## Table of maximum atomic spin moment and work function for films with (11-20) faces

Using SIESTA 5.4.2 with LDA, I obtained the maximum atomic spin moment and work function of 19 films with (11-20) faces, listed in the table below. The structures used here are those obtained from an earlier relaxation with PBEsol.

```
crystal,crystal structure,film,max. spin moment of an atom (μB),work function (eV)
CaMn2Sb2(11-20),P-3m1,8.3 Å,3.6,3.9
KCrS2(11-20),R-3m,3.6 Å,3.0,3.2
CoPt(11-20),R-3m,8.0 Å,2.0,5.0
FeCoNi(11-20),P3m1,3.7 Å,3.0,4.4
NiPt(11-20),R-3m,6.7 Å,0.8,4.8
Mn2Co2SiGe(11-20),P-6m2,6.0 Å,2.6,4.9
CoPtO2(11-20),R-3m,8.4 Å,1.5,4.8
CoPd(11-20),R-3m,9.2 Å,2.0,4.6
ZnCoSO(11-20),P3m1,5.2 Å,2.5,5.0
Zr3TiW2C6(11-20),–,"9 Å, Ti at the surface",0.0,3.0
Al3Co(11-20),R-3m,7.0 Å,1.0,4.1
Na2MnN2(11-20),P-3m1,8.9 Å,2.4,1.6
HfVN2(11-20),P-6m2,8.9 Å,1.4,2.8
CoAg(11-20),WC type,9.3 Å,1.7,4.4
CoRu(11-20),R-3m,7.7 Å,1.3,4.5
CoNi(11-20),R-3m,6.1 Å,1.8,4.6
CrFeTe2(11-20),P-3m1,6.0 Å,3.4,4.4
NaCrS2(11-20),P-3m1,3.5 Å,2.8,4.7
FePd(11-20),R-3m,6.7 Å,3.1,4.5
```

In this table I see no clear relation between the work function and the maximum atomic spin moment. The 3 crystals that contain iron have a mean maximum atomic spin moment of 3.2 μB, compared with 1.9 μB for the others. CaMn2Sb2(11-20) has the largest maximum atomic spin moment in the table, at 3.6 μB, while the smallest maximum atomic spin moment, 0.0 μB, belongs to Zr3TiW2C6(11-20).